We calculated the band gap, longitudinal speed of sound, Debye temperature and Poisson's ratio of 6 crystals that contain gallium with r2SCAN, using VASP 6.6.1, and collected the results in the table below.

| crystal | structure | band gap (eV) | longitudinal speed of sound (km/s) | elastic Debye temperature (K) | Poisson's ratio |
|---|---|---|---|---|---|
| Sc3GaN4 | P4/mmm | 0.64 | 9.208 | 828.54 | 0.20 |
| GaP | wurtzite | 1.74 | 6.329 | 453.20 | 0.23 |
| AlGaIn2P4 | Pm | 1.56 | 5.730 | 375.91 | 0.27 |
| Cr2Ga | I4/mmm | 0.00 | 6.726 | 536.43 | 0.28 |
| GaInAs2 | P4/mmm | 0.00 | 4.365 | 283.77 | 0.29 |
| MgGa3 | Cu3Au type | 0.00 | 3.700 | 206.69 | 0.38 |

Crystals with a higher Poisson's ratio tend to have a smaller band gap. The tendency does not hold for GaP and Sc3GaN4. With 0.23, GaP has a higher Poisson's ratio than Sc3GaN4 (0.20), while its band gap, 1.74 eV, is larger than that of Sc3GaN4 (0.64 eV).